Calculated surface energy and band gap of films that contain bromine

The table below lists the surface energy and band gap of 7 films that contain bromine. All values were calculated with LDA in VASP.

| crystal | crystal structure | film | surface energy (J/m²) | band gap (eV) |
|---|---|---|---|---|
| Li5Br2Cl3(11-20) | R-3m | 3.6 Å | 0.33 | 4.7 |
| RbBr(110) | CsCl type | 16.8 Å | 0.24 | 3.7 |
| Na4Br2O(001) | I4/mmm | 21.8 Å | 0.22 | 2.1 |
| MgSn2Br6(10-10) | P-31m | 12.2 Å | 0.24 | 2.0 |
| BaSrCuBrO2(11-20) | R3m | 8.2 Å | 0.64 | 1.5 |
| Cs2TiIBrCl4(100) | I4mm | 11.1 Å | 0.16 | 1.3 |
| TiBrCl(100) | P4/nmm | 8.8 Å | 0.30 | 0.0 |

The largest band gap in the table belongs to Li5Br2Cl3(11-20) (4.7 eV), and the smallest belongs to TiBrCl(100) (0.0 eV). In this table, the surface energy and the band gap show no clear relation to each other.